Below are Poisson's ratio, Young's modulus, volume per atom and bulk modulus of 7 crystals of three elements. None of the values is measured. They were computed in SIESTA with vdW-DF2.

```
crystal,structure,Poisson's ratio,Young's modulus (GPa),volume per atom (Å³),bulk modulus (GPa)
TiPbCl6,R3,0.3587,19,27.9,22.15
ZnSnO2,P4mm,0.3653,39,18.3,48.29
Ti2GeO6,C2,0.2188,32,17.2,19.03
Li4PH,I4_1/a,0.2301,47,14.6,29.15
AlInO3,R3m,0.2767,211,11.9,157.32
ScAlO3,R3m,0.2735,236,11.1,173.32
ScAlN2,P4/mmm,0.1880,340,10.8,181.74
```

- Sorting by volume per atom roughly reverses the order by Young's modulus. The crystals with a larger volume per atom mostly show a lower Young's modulus.
- Not every pair fits. For ZnSnO2, the volume per atom is 18.3 Å³, larger than the 17.2 Å³ of Ti2GeO6. Its Young's modulus of 39 GPa is higher than the 32 GPa of Ti2GeO6.
- A mean volume per atom of 11.3 Å³ holds for the 3 crystals that contain aluminium. The remaining ones average 19.5 Å³.